# Sheets that contain selenium: ionisation energy, minimum direct gap, mean nearest-neighbour distance and interlayer binding energy

This table holds ionisation energy, minimum direct gap, mean nearest-neighbour distance and interlayer binding energy of 6 sheets that contain selenium. None of it is measured. I calculated everything with LDA in VASP 6.6.1.

```
crystal	form	ionisation energy (eV)	minimum direct gap (eV)	mean nearest-neighbour distance (Å)	binding energy of the two layers (J/m²)
GaSe	turned 180°, Se over Se	5.769	1.84	2.421	0.07
WSe2	turned 180°, Se over W	5.221	1.68	2.513	0.22
MoSe2	parallel, Se over Se	5.558	1.61	2.505	0.08
ZrSeS	turned 180°, Se over Zr	5.866	1.10	2.575	0.18
PtSe2	parallel, Se over Pt	5.363	1.06	2.490	0.20
Sb2TeSe2	parallel, Se over Te	5.333	0.39	2.855	0.32
```

- Crystals with a higher interlayer binding energy mostly have a larger mean nearest-neighbour distance too.
- WSe2 and ZrSeS go against this. WSe2 has the higher interlayer binding energy (0.22 J/m² against 0.18 J/m²), yet its mean nearest-neighbour distance is smaller: 2.513 Å against 2.575 Å.
- The mean nearest-neighbour distance ranges from 2.421 Å for GaSe to 2.855 Å for Sb2TeSe2.